Below are density of states near the Fermi level, density and volume per atom of 9 crystals of space group Pmm2, calculated with PBEsol using VASP.

```
crystal     DOS within 0.2 eV of the Fermi level (states/eV per atom)  density (g/cm³)  volume per atom (Å³)
Ag3Hg3Sn2                                                       0.326            11.43                 21.12
MgSnP2C2                                                        0.324             3.37                 18.82
InBSbN                                                          0.253             6.11                 17.77
ScGa2Mo                                                         0.705             6.97                 16.71
Si3Ge2SnC2                                                      0.228             4.75                 16.27
NiPdSiGe                                                        0.293             8.23                 13.41
CoCu2Pt2Rh                                                      1.172            14.48                 12.98
NiIrRu2                                                         1.198            14.57                 12.91
MnFeCo3Ni3                                                      1.226             9.14                 10.53
```

Of all entries, NiIrRu2 has the highest density (14.57 g/cm³) and MgSnP2C2 the lowest (3.37 g/cm³). Crystals with a higher density mostly have a higher density of states near the Fermi level as well. InBSbN and MgSnP2C2 go against this: InBSbN has the higher density of the two (6.11 g/cm³ against 3.37 g/cm³), yet its density of states near the Fermi level is lower, 0.253 states/eV per atom against 0.324 states/eV per atom. The tendency also fails for CoCu2Pt2Rh and MnFeCo3Ni3. Although CoCu2Pt2Rh has the higher density of the two (14.48 g/cm³ versus 9.14 g/cm³), its density of states near the Fermi level is lower: 1.172 states/eV per atom against 1.226 states/eV per atom.

Calculations of this kind do not show whether all of these crystals can be made, and some exist only on paper.